This table covers 8 point defects in crystals that contain oxygen. For each, it gives the maximum atomic spin moment and gap between filled and empty levels, calculated with PBEsol+U in SIESTA. Structural relaxation was done separately, with PBE.

| crystal | crystal structure | defect | max. spin moment of an atom (μB) | gap between filled and empty levels (eV) |
|---|---|---|---|---|
| ZnFe2O4 | I4_1/amd | Co-doped, cell of 28 atoms | 4.214 | 0.980 |
| Ba2MnO3 | C2/c | O interstitial, cell of 25 atoms | 4.532 | 0.717 |
| SrWO4 | I4_1/amd | 12.5% V | 0.255 | 0.155 |
| AlInCu2O4 | C2/m | 25% Pd | 0.403 | 0.040 |
| NiO | R-3m | Ni vacancy, cell of 27 atoms | 1.663 | 0.000 |
| MgZnO2 | R-3m | Cu-doped, +1% biaxial strain in the (0001) plane, cell of 28 atoms | 0.555 | 0.000 |
| NaSr2LaTi4O12 | P-42m | Na-on-Ti antisite, cell of 40 atoms | 0.298 | 0.000 |
| ZnCdO2 | Cm | 11.1% Mn, +3% biaxial strain in the (10-10) plane | 4.548 | 0.000 |

We find no clear link between gap between filled and empty levels and maximum atomic spin moment in these crystals.